The work function, surface energy and band gap of films that contain aluminium

The table lists the work function, surface energy and band gap of 17 films that contain aluminium. All values were calculated with r2SCAN in VASP 6.6.1.

```
crystal           crystal structure   film  work function (eV)  surface energy (J/m²)  band gap (eV)
AlWMo(100)                     I4mm  6.5 Å                3.91                   3.01          0.000
NbAlRu2(110)                Heusler  6.5 Å                4.54                   2.79          0.000
NbAlN2(11-20)                  R-3m  8.7 Å                3.36                   2.73          0.000
TaAlSiC(11-20)                  R3m  4.5 Å                4.13                   2.02          0.000
Al2CoNi(100)                   P2_1  9.1 Å                4.61                   2.00          0.000
TiAl2(010)                     Pmmn  3.7 Å                3.76                   1.64          0.000
AlCuRu(110)            half-Heusler  7.9 Å                4.43                   1.61          0.000
Al3NiPtRh(110)                 P4mm  8.3 Å                4.87                   1.59          0.000
Zr3AlIn2(110)                P4/mmm  4.4 Å                3.75                   1.45          0.000
TiAl2Co(11-20)                  R3m  7.1 Å                3.84                   1.43          0.000
Al3CuPt(11-20)                 P3m1  4.2 Å                4.75                   1.39          0.000
Th2Al(101)                   I4/mcm  9.0 Å                3.19                   1.28          0.000
Al2Cu(101)                   I4/mcm  9.4 Å                4.65                   1.24          0.000
AlCu(11-20)                 WC type  6.9 Å                4.22                   1.22          0.000
LaAlSi2(11-20)                P-3m1  8.3 Å                3.47                   0.97          0.000
Al3CuAg(11-20)                 P3m1  6.3 Å                4.58                   0.94          0.000
AlIn2SbP2(11-20)              P-3m1  7.6 Å                5.25                   0.30          0.000
```

The surface energy of AlWMo(100) is 3.01 J/m², the highest in the table. The surface energy of AlIn2SbP2(11-20) is 0.30 J/m², the lowest. In this table, the surface energy and the work function show no clear relation.